## Calculated minimum optical phonon frequency, density, maximum zone-centre phonon frequency without LO shift and mean nearest-neighbour distance of crystals that contain calcium

Calculated values of minimum optical phonon frequency, density, maximum zone-centre phonon frequency without LO shift and mean nearest-neighbour distance are given below for 9 crystals that contain calcium. All were obtained with AM05 in SIESTA.

```
crystal,structure,min. optical phonon at Γ (cm⁻¹),density (g/cm³),"max. phonon at Γ, no LO shift (cm⁻¹)",mean nearest-neighbour distance (Å)
SrCaSn2O6,P4/mmm,-213.44,5.7,813.7,2.20
KCaZrBiO6,F-43m,-200.70,5.5,799.9,2.23
KCaZrNbO6,F-43m,-181.97,4.5,889.9,2.16
CaHfO3,cubic perovskite,-157.17,6.5,628.0,2.21
Ca3ZnF8,Cmmm,-104.56,3.7,400.0,2.26
CaPb3,Cu3Au type,36.47,9.3,153.3,3.47
Ca3In2,P4/mbm,60.88,3.8,189.9,3.23
Ca3PbO,Pm-3m,102.82,5.1,285.5,2.61
CaF2,fluorite,254.49,3.2,318.3,2.36
```

A higher minimum optical phonon frequency mostly goes with a lower maximum zone-centre phonon frequency without LO shift. One departure from this is found for CaF2 compared with CaPb3. The minimum optical phonon frequency is higher for CaF2 (254.49 cm⁻¹ against 36.47 cm⁻¹), but the maximum zone-centre phonon frequency without LO shift is higher (318.3 cm⁻¹ against 153.3 cm⁻¹). Values of the minimum optical phonon frequency range from -213.44 cm⁻¹ for SrCaSn2O6 to 254.49 cm⁻¹ for CaF2. If the table is divided, the 5 crystals that contain oxygen give a mean minimum optical phonon frequency of -130.09 cm⁻¹, and the others give 61.82 cm⁻¹. A negative value in the phonon frequency table is to be read as an imaginary frequency. It shows that the structure cannot be regarded as stable in this form. Whether each of these crystals can actually be made is not established by such calculations, and some exist only on paper.